I calculated the effective hole mass and minimum direct gap of 10 crystals that contain phosphorus with PBEsol+D3 in SIESTA, and the table below lists the results. I used structures relaxed beforehand with PBEsol. Mean atomic masses follow from the formulas alone.

| crystal | hole mass (mₑ) | mean atomic mass (u) | minimum direct gap (eV) |
|---|---|---|---|
| Al2GaP2N (Cm) | 0.47 | 33.3 | 0.4 |
| Al5As3P2 (R3m) | 0.30 | 42.2 | 2.1 |
| AgP2 (P2_1/c) | 0.29 | 56.6 | 0.7 |
| Al3Ga2InP6 (Cm) | 0.29 | 43.4 | 1.6 |
| Al2GaAsP2 (Cm) | 0.26 | 43.4 | 1.6 |
| Al3In3As2P4 (Cm) | 0.26 | 58.3 | 1.4 |
| Ga5InP6 (R3) | 0.24 | 54.1 | 1.2 |
| Al3SbAsP (Imm2) | 0.24 | 51.4 | 1.1 |
| AlGa5As4P2 (R3) | 0.18 | 61.4 | 0.9 |
| Al3In3As4P2 (Cm) | 0.18 | 65.6 | 1.0 |

Where the effective hole mass is larger, the mean atomic mass is usually lower. The rule is not strict. One exception is AgP2: its effective hole mass is larger than that of Al2GaAsP2 (0.29 mₑ against 0.26 mₑ), yet its mean atomic mass is higher (56.6 u against 43.4 u). Al3In3As2P4 and Ga5InP6 also go against the trend. Al3In3As2P4 has the larger effective hole mass of the two (0.26 mₑ against 0.24 mₑ), but its mean atomic mass is higher than that of Ga5InP6 (58.3 u against 54.1 u). Taking only the 6 crystals that contain arsenic, I get a mean effective hole mass of 0.24 mₑ. The others give 0.32 mₑ.